The table lists the electron affinity, ionisation energy and band gap of 16 films that contain antimony, calculated with PBEsol in GPAW 26.7.0. All structures used here had previously been relaxed with PBE.

\begin{tabular}{lrrrrr}
\hline
crystal & crystal structure & film & electron affinity (eV) & ionisation energy (eV) & band gap (eV) \\
\hline
Na2MgZnSb2(100) & – & 9 Å, Mg at the surface & 3.2 & 3.513 & 0.310 \\
In2BiSb(110) & – & 9 Å, Bi at the surface & 3.7 & 4.249 & 0.504 \\
InSb(110) & – & 12 Å, Sb at the surface & 3.9 & 4.461 & 0.542 \\
Ga3Sb2P(010) & Imm2 & 19.0 Å & 4.4 & 4.566 & 0.211 \\
GaBSb2(11-20) & R3m & 8.1 Å & 4.2 & 4.568 & 0.372 \\
GaIn2SbAs2(010) & Imm2 & 19.6 Å & 4.4 & 4.596 & 0.201 \\
In3SbAsP(100) & Imm2 & 11.1 Å & 4.2 & 4.599 & 0.446 \\
Al10Ga5Sb6As9(100) & – & 10 Å, Sb at the surface & 4.4 & 4.700 & 0.312 \\
CuSbSe2(010) & Pnma & 8.1 Å & 4.4 & 4.724 & 0.300 \\
GaInSbP(11-20) & R3m & 8.6 Å & 3.9 & 4.737 & 0.877 \\
GaAlSb2(11-20) & R3m & 8.8 Å & 4.1 & 4.758 & 0.701 \\
InAlSb2(11-20) & R3m & 9.1 Å & 4.0 & 4.803 & 0.840 \\
Al2GaSb2As(11-20) & P3m1 & 6.4 Å & 4.7 & 4.890 & 0.187 \\
Al2GaSb3(11-20) & P3m1 & 4.4 Å & 3.6 & 4.926 & 1.352 \\
GaIn2SbP2(11-20) & P3m1 & 6.4 Å & 4.5 & 4.970 & 0.486 \\
AlGaSbP(11-20) & R3m & 6.2 Å & 4.9 & 5.096 & 0.149 \\
\hline
\end{tabular}

On the whole, the electron affinity tends to be smaller where the band gap is larger. GaAlSb2(11-20) and Na2MgZnSb2(100) run against this trend. The band gap of GaAlSb2(11-20) is larger (0.701 eV versus 0.310 eV), while its electron affinity is larger (4.1 eV versus 3.2 eV). The 10 crystals that contain gallium have a mean electron affinity of 4.3 eV. For the remainder the mean is 3.9 eV.